Each row is one of 16 crystals of two elements, and the columns give its electron mean free path at 300 K, basal-plane product of resistivity and mean free path and density of states near the Fermi level as calculated with PBEsol using the unnamed code.

\begin{tabular}{lrrr}
\hline
crystal & electron mean free path at 300 K (nm) & basal-plane product of resistivity and mean free path (×10⁻¹⁶ Ω m²) & DOS within 0.2 eV of the Fermi level (states/eV per atom) \\
\hline
Na2F (CdI2 type) & 39.1 & 19.23 & 0.160 \\
AgAu3 (I4/mmm) & 34.6 & 9.33 & 0.273 \\
Cu2Pt (CdI2 type) & 30.9 & 7.21 & 0.350 \\
NbW4 (R-3m) & 23.0 & 9.20 & 0.391 \\
In3Ni2 (P-3m1) & 21.0 & 12.59 & 0.350 \\
NbP (WC type) & 18.0 & 45.34 & 0.256 \\
NbMo2 (P-3m1) & 17.3 & 7.00 & 0.536 \\
W3Mo (P4/mmm) & 15.6 & 7.71 & 0.526 \\
ScB2 (P6/mmm) & 13.8 & 9.09 & 0.306 \\
CuPt2 (CdI2 type) & 10.9 & 4.94 & 0.986 \\
Ta3Mo2 (I4/mmm) & 9.9 & 5.89 & 0.877 \\
Ta2Mo (I4/mmm) & 7.6 & 5.60 & 0.905 \\
Ta2W (I4/mmm) & 7.4 & 5.23 & 0.908 \\
LaZn5 (P6/mmm) & 6.7 & 20.19 & 0.388 \\
CuIr (WC type) & 3.7 & 5.92 & 1.196 \\
Ti2Al (P6\_3/mmc) & 2.4 & 13.57 & 1.127 \\
\hline
\end{tabular}

In most cases a crystal with a higher density of states near the Fermi level than another has a shorter electron mean free path at 300 K. ScB2 and NbW4 break the rule: NbW4 has a higher density of states near the Fermi level (0.391 states/eV per atom against 0.306 states/eV per atom) and still a longer electron mean free path at 300 K (23.0 nm against 13.8 nm).

Likewise, CuPt2 has a higher density of states near the Fermi level than LaZn5 (0.986 states/eV per atom and 0.388 states/eV per atom), while its electron mean free path at 300 K is longer (10.9 nm and 6.7 nm). Mean electron mean free path at 300 K: 8.3 nm for the 3 crystals that contain tantalum, 18.2 nm for all others.